**Crystals of three elements and their shear modulus, longitudinal speed of sound and Poisson's ratio**

Calculations with PBEsol, carried out in VASP 6.6.1, yielded the shear modulus, longitudinal speed of sound and Poisson's ratio of the 16 crystals of three elements shown in the table.

```
crystal                    shear modulus (GPa)  longitudinal speed of sound (km/s)  Poisson's ratio
HgCdSe2 (Pmn2_1)                         14.58                               3.231             0.37
In4TeS3 (Pm)                             19.76                               3.243             0.25
Ag4BrCl3 (Pm-3m)                          8.64                               3.311             0.43
LaAuSb2 (P4/nmm)                         34.27                               3.561             0.30
BeHg3S4 (P-43m)                          22.95                               3.763             0.35
NaO3F (P2_13)                            10.42                               4.098             0.33
BaMgGa3 (I-4m2)                          33.20                               4.151             0.22
PaInRu2 (Heusler)                        27.94                               4.250             0.43
Sc4BiSb3 (Pm-3m)                         35.50                               4.320             0.28
HfPtSi (half-Heusler)                    71.39                               4.739             0.32
Hf2AlN (R-3m)                            95.48                               5.185             0.25
LiBiO3 (R-3c)                            64.24                               5.250             0.27
CuBSe2 (I-42d)                           52.43                               5.424             0.28
SrHfO3 (cubic perovskite)               104.76                               6.448             0.25
In2MoO6 (P-31m)                          93.04                               6.976             0.30
Ge3SnO8 (Immm)                          110.39                               7.549             0.28
```

- A higher longitudinal speed of sound is in general accompanied by a higher shear modulus.
- The tendency is not followed by Ag4BrCl3 and HgCdSe2. Although the longitudinal speed of sound of Ag4BrCl3 is higher (3.311 km/s against 3.231 km/s), its shear modulus is lower than that of HgCdSe2 (8.64 GPa against 14.58 GPa).
- NaO3F and In4TeS3 constitute a further case that runs counter to the tendency. The longitudinal speed of sound is higher for NaO3F, at 4.098 km/s versus 3.243 km/s, whereas the shear modulus is lower for NaO3F (10.42 GPa) than for In4TeS3 (19.76 GPa).
- For the 5 crystals that contain oxygen, the mean longitudinal speed of sound amounts to 6.064 km/s. For all others it is 4.107 km/s.